This brief records the gap between filled and empty levels and outward shift of the neighbours calculated for 8 point defects in crystals that contain carbon. All values came from PBE calculations run in GPAW 26.7.0.

| crystal | crystal structure | defect | gap between filled and empty levels (eV) | mean outward shift of neighbours (Å) |
|---|---|---|---|---|
| Si6GeC5 | P31m | Si-on-C antisite (site 1 of 2), cell of 36 atoms | 0.860 | 0.265 |
| TiSiC2 | P3m1 | C-on-Si antisite (site 2 of 2), cell of 32 atoms | 0.839 | −0.206 |
| Si5SnC6 | P3m1 | Si-on-C antisite (site 5 of 6), cell of 36 atoms | 0.789 | 0.240 |
| K2CaC2O6 | R-3m | C vacancy, cell of 32 atoms | 0.045 | 0.001 |
| Si4SnC5 | R3m | C vacancy (site 5 of 5), cell of 29 atoms | 0.000 | −0.101 |
| SiC4 | R3m | C vacancy (site 1 of 8), cell of 39 atoms | 0.000 | 0.182 |
| Ga2CS | P3m1 | Ga vacancy (3-fold site), +2% biaxial strain in the (0001) plane, cell of 35 atoms | 0.000 | 0.380 |
| Al4C3 | C2/m | C vacancy (6-fold site), +1.2% biaxial strain in the (11-20) plane, cell of 27 atoms | 0.000 | 0.011 |

The mean gap between filled and empty levels was 0.498 eV for the 5 crystals that contain silicon and 0.015 eV for all other entries. No clear relation between the gap between filled and empty levels and the outward shift of the neighbours appeared in this table.